**Crystals that contain cadmium, elastic constant C44 and formation energy**

Below are the elastic constant C44 and formation energy for 11 crystals that contain cadmium. I computed every value with PBE in VASP 6.6.1.

```
crystal     structure  C44 (GPa)  formation energy (eV/atom)
LiCd2Ru       Heusler       57.7                        0.09
Zn6BeCdS8       P-42m       43.3                       -0.80
Ca2ZnCdS4      P4/mmm       29.9                       -1.25
YCd4BiO4       P4/mmm       26.0                       -1.18
CdPbTe2          R-3m       19.5                       -0.34
ZnCd2S3          P3m1       17.5                       -0.66
Mg3Cd3SeS5       P3m1       15.9                       -1.00
MgZnCdSe3        P3m1       15.3                       -0.84
CdHgS2            R3m       14.2                       -0.38
ZnCd3HgTe5        R3m       12.5                       -0.39
ZnCd3Te4         P3m1       12.5                       -0.44
```

Averaged over the 3 crystals that contain tellurium, the elastic constant C44 is 14.8 GPa. For the rest it is 27.5 GPa. I find no clear relation between the formation energy and the elastic constant C44 in this table.